Crystals of space group P3m1: minimum optical phonon frequency, maximum zone-centre phonon frequency without LO shift, volume per atom and Fermi velocity

The table lists the minimum optical phonon frequency, maximum zone-centre phonon frequency without LO shift, volume per atom and Fermi velocity of 8 crystals of space group P3m1, calculated with PBE in VASP.

```
crystal   min. optical phonon at Γ (cm⁻¹)  max. phonon at Γ, no LO shift (cm⁻¹)  volume per atom (Å³)  mean Fermi velocity (×10⁵ m/s)
VWCO                                87.78                                796.94                 11.72                           1.836
MgSiAs2                             51.71                                420.73                 24.79                           2.651
NbSiC2                              84.45                                760.04                 12.39                           2.944
ZnSiP2                              83.26                                493.44                 19.56                           3.378
GePb2C                              31.67                                411.10                 25.95                           3.833
ZnGeAsN                             29.20                                471.48                 17.32                           4.150
TaNbSi                             132.45                                413.97                 17.73                           5.095
CuAuSnSb                            69.46                                185.80                 21.83                           7.736
```

Crystals with a higher maximum zone-centre phonon frequency without LO shift mostly have a lower Fermi velocity. The tendency does not hold for ZnSiP2 and MgSiAs2. Although the maximum zone-centre phonon frequency without LO shift of ZnSiP2 is higher (493.44 cm⁻¹ against 420.73 cm⁻¹), its Fermi velocity is higher (3.378 ×10⁵ m/s against 2.651 ×10⁵ m/s). With a maximum zone-centre phonon frequency without LO shift of 420.73 cm⁻¹, MgSiAs2 is very close to TaNbSi (413.97 cm⁻¹), but its Fermi velocity of 2.651 ×10⁵ m/s differs clearly from the 5.095 ×10⁵ m/s of TaNbSi. The highest Fermi velocity belongs to CuAuSnSb, at 7.736 ×10⁵ m/s, while VWCO has the lowest, at 1.836 ×10⁵ m/s. The 3 crystals that contain carbon have a mean Fermi velocity of 2.871 ×10⁵ m/s, while the others have one of 4.602 ×10⁵ m/s. Since PBE usually gives slightly too large volumes, the densities here are likely slightly too low. Some of the crystals considered here exist only on paper, and the calculations do not show whether all of them can be made.